11 elemental crystals are listed below with their c-axis Drude plasma energy and basal-plane product of resistivity and mean free path. All values were calculated with AM05 in VASP.

| crystal | structure | c-axis Drude plasma energy (eV) | basal-plane product of resistivity and mean free path (×10⁻¹⁶ Ω m²) |
|---|---|---|---|
| Ru | hcp | 9.60 | 5.1 |
| Tc | hcp | 9.41 | 5.5 |
| Os | hcp | 9.53 | 6.4 |
| Mg | hcp | 8.02 | 9.8 |
| Ti | hcp | 3.98 | 12.4 |
| Ti | P6/mmm | 3.28 | 13.3 |
| Y | hcp | 5.18 | 14.6 |
| Hf | hcp | 4.43 | 15.2 |
| Zr | hcp | 4.46 | 15.2 |
| Be | hcp | 4.94 | 16.4 |
| Sr | hcp | 2.87 | 41.2 |

Range of the c-axis Drude plasma energy: from 2.87 eV for Sr to 9.60 eV for Ru. In most cases, the c-axis Drude plasma energy is lower where the basal-plane product of resistivity and mean free path is larger. One case against the trend: for Be the basal-plane product of resistivity and mean free path is 16.4 ×10⁻¹⁶ Ω m² and the c-axis Drude plasma energy is 4.94 eV, for Ti (P6/mmm) the basal-plane product of resistivity and mean free path is 13.3 ×10⁻¹⁶ Ω m² and the c-axis Drude plasma energy is 3.28 eV. The larger basal-plane product of resistivity and mean free path here comes with the higher c-axis Drude plasma energy.